### Density of states near the Fermi level and degree of spin polarisation near the Fermi level for a set of crystals of four elements

Table contents: density of states near the Fermi level and degree of spin polarisation near the Fermi level of 12 crystals of four elements, from AM05 calculations performed with Quantum ESPRESSO. The calculations used structures relaxed at the r2SCAN level. Mean atomic mass is determined by the formula and was not computed.

| crystal | structure | DOS within 0.2 eV of the Fermi level (states/eV per atom) | mean atomic mass (u) | degree of spin polarisation (%) |
|---|---|---|---|---|
| FeCoPdPt | Pmmm | 0.85 | 104.1 | 58.0 |
| Fe2CoNi3Pt2 | Pmmm | 0.71 | 92.1 | 45.4 |
| La2NiSnO6 | P4/mmm | 0.17 | 55.1 | 7.5 |
| Sr2HfRuO6 | I4/m | 0.29 | 55.1 | 90.9 |
| HfNbV2N4 | P4/mmm | 0.79 | 53.7 | 14.5 |
| In2CuSnO6 | P-6m2 | 0.24 | 50.8 | 55.9 |
| Sr2HfFeO6 | Fm-3m | 0.38 | 50.6 | 100.0 |
| Sr2RuSnO6 | I4/m | 0.44 | 49.1 | 98.2 |
| Sr2FeSnO6 | Fm-3m | 0.26 | 44.6 | 9.9 |
| Sr2ZrFeO6 | Fm-3m | 0.37 | 41.8 | 100.0 |
| AlInFe4B4 | Cmmm | 0.50 | 40.8 | 14.6 |
| Mn4AlInB4 | Cmmm | 0.92 | 40.5 | 15.0 |

Within this table, density of states near the Fermi level does not follow degree of spin polarisation near the Fermi level in any evident way. Mean degree of spin polarisation near the Fermi level: 79.8 % for the 5 crystals that contain strontium, 30.1 % for the rest.